Crystals of three elements: calculated band gap and electronic permittivity

Below we give the band gap and electronic permittivity for 9 crystals of three elements, as calculated with SG4 in VASP. The crystal structures come from a prior relaxation with r2SCAN. We derive the mean atomic mass from each formula, independently of the calculations.

| crystal | structure | mean atomic mass (u) | band gap (eV) | electronic relative permittivity |
|---|---|---|---|---|
| ZnMoN2 | P6_3/mmc | 47.34 | 0.250 | 14.311 |
| Zn2SeS | I-42d | 60.45 | 1.595 | 6.691 |
| CdTiO3 | R3c | 41.65 | 2.489 | 6.355 |
| SrTiO3 | R3c | 36.70 | 2.031 | 6.165 |
| CaTiO3 | R3c | 27.19 | 2.793 | 5.798 |
| MgTiO3 | R3c | 24.03 | 3.438 | 5.116 |
| Sr2TiO4 | I4/mmm | 41.01 | 1.975 | 5.054 |
| Mg2SeS | I-42d | 39.91 | 2.783 | 4.485 |
| Sr2SnO4 | Cmce | 51.14 | 2.931 | 3.966 |

Of all entries, MgTiO3 shows the largest band gap, at 3.438 eV, while ZnMoN2 shows the smallest band gap, at 0.250 eV. A larger band gap mostly goes with a lower electronic permittivity in this set. Compared with Sr2TiO4, CdTiO3 has a larger band gap (2.489 eV against 1.975 eV), yet a higher electronic permittivity (6.355 against 5.054), contrary to the trend. We split the table into the 6 crystals that contain oxygen and the others. Their mean band gap is 2.610 eV and 1.543 eV, respectively. The series MgTiO3 3.438 eV, CaTiO3 2.793 eV, SrTiO3 2.031 eV differs in one element only, taken down a group, and shows a band gap that falls throughout.